### Net spin moment per atom, density of states near the Fermi level and Fermi velocity across crystals that contain titanium

We calculated the net spin moment per atom, density of states near the Fermi level and Fermi velocity of 6 crystals that contain titanium. The method was BLYP, and the runs were done in SIESTA. The structures were relaxed beforehand. That was done with PBE. The mean atomic mass needs no calculation of this kind. You can read it off the formula.

```
crystal   structure  net moment per atom (μB)  DOS within 0.2 eV of the Fermi level (states/eV per atom)  mean Fermi velocity (×10⁵ m/s)  mean atomic mass (u)
TiAlP2        P-4m2                     0.202                                                       0.85                            2.01                  34.2
TiAl2Ni      I4/mmm                     0.287                                                       1.03                            2.22                  40.1
TiAlCoNi       P4mm                     0.175                                                       0.86                            2.62                  48.1
TiAlAs2       P-4m2                     0.239                                                       0.86                            1.70                  56.2
TiCoNiAg       P4mm                     0.000                                                       0.35                            2.62                  68.3
TiAlSb2       P-4m2                     0.245                                                       0.97                            1.38                  79.6
```

- The net spin moment per atom and the density of states near the Fermi level tend to move together. A larger net spin moment per atom usually comes with a higher density of states near the Fermi level. There can be exceptions.
- Not every pair follows this. For TiAlP2, the net spin moment per atom is 0.202 μB, above the 0.175 μB of TiAlCoNi. But the density of states near the Fermi level of TiAlP2 is 0.85 states/eV per atom, which is lower than the 0.86 states/eV per atom of TiAlCoNi.
- In the series TiAlP2 0.202 μB, TiAlAs2 0.239 μB, TiAlSb2 0.245 μB, one element is swapped for the next one down its group. Each swap raises the net spin moment per atom.